### Silver vacancies compared by outward shift of the neighbours and maximum shift of a host atom

Here are 9 silver vacancies. Their outward shift of the neighbours and maximum shift of a host atom were calculated with PBE in GPAW.

```json
[
  {"crystal": "AlGaAg2Te4", "crystal structure": "I-4", "defect": "Ag vacancy (site 2 of 2), cell of 31 atoms", "mean outward shift of neighbours (Å)": -0.197, "max. shift of a host atom (Å)": 0.214},
  {"crystal": "ZnAg", "crystal structure": "CsCl type", "defect": "Ag vacancy, cell of 31 atoms", "mean outward shift of neighbours (Å)": -0.164, "max. shift of a host atom (Å)": 0.164},
  {"crystal": "Ga2Ag", "crystal structure": "P4/mmm", "defect": "Ag vacancy, cell of 23 atoms", "mean outward shift of neighbours (Å)": -0.103, "max. shift of a host atom (Å)": 0.155},
  {"crystal": "Zr2Ag", "crystal structure": "I4/mmm", "defect": "Ag vacancy, cell of 26 atoms", "mean outward shift of neighbours (Å)": -0.008, "max. shift of a host atom (Å)": 0.078},
  {"crystal": "YAgF4", "crystal structure": "R-3m", "defect": "Ag vacancy, cell of 23 atoms", "mean outward shift of neighbours (Å)": 0.200, "max. shift of a host atom (Å)": 0.354},
  {"crystal": "Al3Ag", "crystal structure": "Cu3Au type", "defect": "Ag vacancy, cell of 31 atoms", "mean outward shift of neighbours (Å)": -0.049, "max. shift of a host atom (Å)": 0.049},
  {"crystal": "AgSn2", "crystal structure": "fluorite", "defect": "Ag vacancy, cell of 23 atoms", "mean outward shift of neighbours (Å)": -0.161, "max. shift of a host atom (Å)": 0.161},
  {"crystal": "BaAg2Se2", "crystal structure": "I4/mmm", "defect": "Ag vacancy, cell of 24 atoms", "mean outward shift of neighbours (Å)": -0.079, "max. shift of a host atom (Å)": 0.187},
  {"crystal": "NaAgCl2", "crystal structure": "P2/m", "defect": "Ag vacancy (site 2 of 2), cell of 23 atoms", "mean outward shift of neighbours (Å)": 0.091, "max. shift of a host atom (Å)": 0.352}
]
```

The outward shift of the neighbours says little about the maximum shift of a host atom here. The Ag vacancy in YAgF4 has the largest outward shift of the neighbours (0.200 Å), the Ag vacancy in AlGaAg2Te4 the smallest (−0.197 Å).